Degree of spin polarisation near the Fermi level and lattice parameter a: crystals of space group Pmmm that contain cobalt

Here are 10 crystals of space group Pmmm that contain cobalt. The degree of spin polarisation near the Fermi level and lattice parameter a in each row come from PBEsol calculations run in Quantum ESPRESSO 7.5.

```
crystal	degree of spin polarisation (%)	a (Å)
TaCoNiRu	0.3	3.66
FeCoPdRh	29.6	3.61
SrCaCo2O5	86.7	3.58
Fe2CoNi4Pd	53.3	3.54
MnFe2CoNi4	43.9	3.44
Fe2CoPd	71.6	2.71
Co3Ni2Ru	34.1	2.48
FeCo3	64.0	2.47
Co3Cu2Ru	47.2	2.46
FeCoNi2	9.8	2.45
```

Sorting by degree of spin polarisation near the Fermi level does not bring the lattice parameter a into any clear order. The lattice parameter a ranges from 2.45 Å for FeCoNi2 up to 3.66 Å for TaCoNiRu.